Maximum atomic spin moments of crystals that contain magnesium

For 7 crystals that contain magnesium I computed the maximum atomic spin moments with AM05 in VASP, and the results are collected in the table below. The crystal structures were relaxed beforehand with PBE. The mean atomic mass column comes straight from the chemical formula rather than from the calculations.

```
crystal    structure  max. spin moment of an atom (μB)  mean atomic mass (u)
MgFe2O4       spinel                              3.88                 28.57
MgCr2O4       spinel                              2.91                 27.47
MgMnO3           R-3                              2.77                 25.45
Mg2CoGeO4        R3m                              2.50                 30.52
MgCoO3           R-3                              0.72                 26.25
MgCuO3           R-3                              0.36                 27.17
MgTiCu2       P4/mmm                              0.29                 49.82
```

Comparing the maximum atomic spin moment with the mean atomic mass row by row, no consistent pattern shows up. Looking at the maximum atomic spin moment, the extremes are MgFe2O4 at 3.88 μB and MgTiCu2 at 0.29 μB.